Computed electron affinity and minimum direct gap for films that contain cadmium

LDA calculations performed in VASP 6.6.1 provide the electron affinity and minimum direct gap of the 9 films that contain cadmium collected here.

<table>
<tr><th>crystal</th><th>crystal structure</th><th>film</th><th>electron affinity (eV)</th><th>minimum direct gap (eV)</th></tr>
<tr><td>ZnCdPF(11-20)</td><td>P-6m2</td><td>8.1 Å</td><td>4.5</td><td>1.1</td></tr>
<tr><td>Mg2ZnCdO4(11-20)</td><td>P3m1</td><td>4.9 Å</td><td>4.1</td><td>1.8</td></tr>
<tr><td>Mg3Cd2O5(110)</td><td>–</td><td>8 Å, Cd at the surface</td><td>4.8</td><td>0.9</td></tr>
<tr><td>Cd5Te4S(11-20)</td><td>R3m</td><td>6.7 Å</td><td>4.1</td><td>1.4</td></tr>
<tr><td>Zn2CdTe3(11-20)</td><td>P3m1</td><td>8.7 Å</td><td>3.7</td><td>1.6</td></tr>
<tr><td>Mg4CdO5(010)</td><td>Immm</td><td>4.3 Å</td><td>3.1</td><td>2.3</td></tr>
<tr><td>CdSb(010)</td><td>Pbca</td><td>8.2 Å</td><td>4.1</td><td>0.9</td></tr>
<tr><td>CdHgSeS(11-20)</td><td>R3m</td><td>8.4 Å</td><td>4.8</td><td>0.9</td></tr>
<tr><td>Zn2CdHg2Te5(010)</td><td>Cm</td><td>8.8 Å</td><td>4.1</td><td>1.1</td></tr>
</table>

The mean minimum direct gap is 1.7 eV for the 3 crystals that contain oxygen and 1.2 eV for all other crystals in the table. A larger minimum direct gap is, for most entries, accompanied by a smaller electron affinity. The trend does not hold for ZnCdPF(11-20) and CdSb(010). Although the minimum direct gap of ZnCdPF(11-20), 1.1 eV, is larger than that of CdSb(010), 0.9 eV, the electron affinity of ZnCdPF(11-20) (4.5 eV) is larger than that of CdSb(010) (4.1 eV).